**Calculated defect formation energy and outward shift of the neighbours for fluorine vacancies**

Table of defect formation energy and outward shift of the neighbours for 19 fluorine vacancies. The calculations were done in SevenNet 0.13.0 with SevenNet-l3i5.

```
crystal    crystal structure                                                                                            defect  defect formation energy (eV)  mean outward shift of neighbours (Å)
Mg3CdF8                 Cmmm                                                        F vacancy (next to 3 Mg), cell of 23 atoms                           5.8                                  0.23
PaNa3F8               I4/mmm                                                                       F vacancy, cell of 23 atoms                           4.2                                 -0.05
CaPbF4                  R-3m  F vacancy (next to 1 Ca, 6 F and 3 Pb), −1% biaxial strain in the (0001) plane, cell of 23 atoms                           4.8                                 -0.01
Ag2F               CdI2 type                                                                       F vacancy, cell of 26 atoms                           3.0                                 -0.06
BaSr3F8                Pm-3m                                                                       F vacancy, cell of 23 atoms                           6.2                                 -0.02
CaAlF5                  C2/c                                                         F vacancy (site 1 of 3), cell of 27 atoms                           6.0                                  0.13
BaSrF4                Pmn2_1                                               F vacancy (next to 1 Ba and 2 Sr), cell of 23 atoms                           5.8                                  0.12
AlF3                    Cmcm                                                         F vacancy (site 4 of 4), cell of 23 atoms                           6.8                                  0.05
Cs2ClF                  R-3m                             F vacancy, −1.2% biaxial strain in the (0001) plane, cell of 27 atoms                           3.9                                  0.20
KMgF3       cubic perovskite                                                                       F vacancy, cell of 39 atoms                           5.7                                  0.11
Cs2CdHgF6              Fm-3m                                                                       F vacancy, cell of 29 atoms                           2.9                                  0.04
BaZnPF                P4/nmm                                                                       F vacancy, cell of 31 atoms                           5.1                                  0.01
CaCdF4                  R-3m                                               F vacancy (next to 3 Ca and 1 Cd), cell of 23 atoms                           5.2                                  0.07
MgF2                    Imma                                                         F vacancy (2-fold site), cell of 23 atoms                           6.5                                  0.00
CaZnF4                I4_1/a                                                                       F vacancy, cell of 23 atoms                           5.4                                 -0.31
BaZnAsF               P4/nmm                                                                       F vacancy, cell of 31 atoms                           5.1                                  0.16
Na3HfF8                 Cmcm                                                F vacancy (next to 2 F and 4 Na), cell of 23 atoms                           0.1                                  0.09
KAuF4                 I4/mcm                                                                       F vacancy, cell of 23 atoms                           2.7                                  0.10
Li4NF                 I4_1/a                                                                       F vacancy, cell of 23 atoms                           6.2                                  0.12
```

Sorting by outward shift of the neighbours leaves the defect formation energy column without any clear trend.

For the record: neutral defects only, and the energies assume atoms are exchanged with the pure elements.